# Point defects in crystals that contain arsenic compared by outward shift of the neighbours and maximum gap near the Fermi level

For 9 point defects in crystals that contain arsenic, the table gives outward shift of the neighbours and maximum gap near the Fermi level as calculated with r2SCAN in VASP.

| crystal | crystal structure | defect | mean outward shift of neighbours (Å) | max. gap near the Fermi level (eV) |
|---|---|---|---|---|
| AlInSbAs | R3m | Sb-on-Al antisite, cell of 28 atoms | 0.276 | 0.40 |
| Ga6SbAs5 | Cm | Sb-on-As antisite (site 3 of 5), cell of 24 atoms | 0.110 | 0.44 |
| MgSiAs2O8 | Amm2 | O vacancy (site 3 of 4), cell of 23 atoms | -0.053 | 2.91 |
| AlGaInAs3 | P3m1 | Al vacancy, cell of 23 atoms | -0.111 | 0.54 |
| AlGa5As6 | Pm | Ga vacancy (site 1 of 5), cell of 23 atoms | -0.118 | 0.93 |
| In4As3P | R3m | In vacancy (site 3 of 4), cell of 31 atoms | -0.133 | 0.35 |
| Al4SbAs3 | Pmm2 | As-on-Sb antisite, cell of 32 atoms | -0.144 | 1.33 |
| AlInAsP | P3m1 | As vacancy (site 3 of 3), cell of 35 atoms | -0.224 | 0.33 |
| In3AsP2 | P3m1 | In vacancy (next to 3 As and 1 P), cell of 23 atoms | -0.242 | 0.62 |

With 2.91 eV, the O vacancy in MgSiAs2O8 has the largest maximum gap near the Fermi level in the table, while the As vacancy in AlInAsP has the smallest, 0.33 eV. Here, knowing the maximum gap near the Fermi level of a crystal says little about its outward shift of the neighbours.